### Outward shift of the neighbours and maximum shift of a host atom results for point defects in crystals that contain germanium

The table below lists the outward shift of the neighbours and maximum shift of a host atom of 9 point defects in crystals that contain germanium, calculated with MACE-MPA-0 in MACE.

| crystal | crystal structure | defect | mean outward shift of neighbours (Å) | max. shift of a host atom (Å) |
|---|---|---|---|---|
| GeTe | R3m | Te vacancy, cell of 31 atoms | 0.30 | 0.3 |
| Ge3Sn3N8 | R-3m | Sn-on-Ge antisite, cell of 28 atoms | 0.10 | 0.1 |
| SrGeO3 | cubic perovskite | O vacancy, cell of 39 atoms | 0.03 | 0.2 |
| CoNi3SiGe3 | Pm | Si-on-Ni antisite (next to 2 Co, 4 Ge, 2 Ni and 2 Si), cell of 32 atoms | 0.03 | 0.2 |
| GeBi2Te4 | – | Te vacancy (next to 3 Bi and 3 Ge), sheet, cell of 27 atoms | -0.06 | 0.2 |
| MgGeN2 | P3m1 | N vacancy (next to 3 Ge and 1 Mg), cell of 35 atoms | -0.06 | 0.1 |
| Ti3Co3SiGe2 | P-6 | Co-on-Ge antisite (next to 3 Co and 6 Ti), cell of 27 atoms | -0.07 | 0.1 |
| Si3Ge3N8 | Pm | Si-on-Ge antisite (site 1 of 3), cell of 28 atoms | -0.08 | 0.1 |
| SiGe2Sn | Cm | Sn vacancy (site 3 of 3), cell of 23 atoms | -0.40 | 0.6 |

The maximum shift of a host atom did not follow the outward shift of the neighbours in any evident way. Of the entries, 4 contain silicon. Their mean outward shift of the neighbours was -0.13 Å, against 0.06 Å for the others. The outward shift of the neighbours ranged from -0.40 Å for the Sn vacancy in SiGe2Sn to 0.30 Å for the Te vacancy in GeTe.